For 9 crystals that contain rhodium, the mean nearest-neighbour distance, Fermi velocity and formation energy given below were obtained from vdW-DF-C09 calculations carried out in SIESTA 5.4.2. The mean atomic mass is included for reference. It is derived from the formula rather than from the calculations.

| crystal | structure | mean nearest-neighbour distance (Å) | mean atomic mass (u) | mean Fermi velocity (×10⁵ m/s) | formation energy (eV/atom) |
|---|---|---|---|---|---|
| Al2Rh | P4/mmm | 2.55 | 52 | 7.24 | -0.628 |
| MgRh | CsCl type | 2.68 | 64 | 6.14 | -0.407 |
| ZrRh | CsCl type | 2.82 | 97 | 5.61 | -0.779 |
| RhW | WC type | 2.73 | 143 | 4.90 | -0.076 |
| VRh3 | Cu3Au type | 2.66 | 90 | 4.85 | -0.400 |
| RhW | CsCl type | 2.69 | 143 | 4.05 | 0.390 |
| InRh | CsCl type | 2.78 | 109 | 3.99 | -0.389 |
| TiRh | CsCl type | 2.67 | 75 | 3.57 | -0.757 |
| Co2NiRh | Pmm2 | 2.49 | 70 | 2.62 | 0.039 |

Mean atomic mass and mean nearest-neighbour distance are positively correlated in this set: crystals whose mean atomic mass is higher mostly have a larger mean nearest-neighbour distance. The trend does not hold for RhW (CsCl type) and ZrRh. Although the mean atomic mass of RhW (CsCl type), 143 u, is higher than that of ZrRh, 97 u, the mean nearest-neighbour distance of RhW (CsCl type) (2.69 Å) is smaller than that of ZrRh (2.82 Å). The comparison of VRh3 with MgRh also departs from the trend. Although the mean atomic mass of VRh3 is higher (90 u compared with 64 u), its mean nearest-neighbour distance of 2.66 Å is smaller than the 2.68 Å found for MgRh.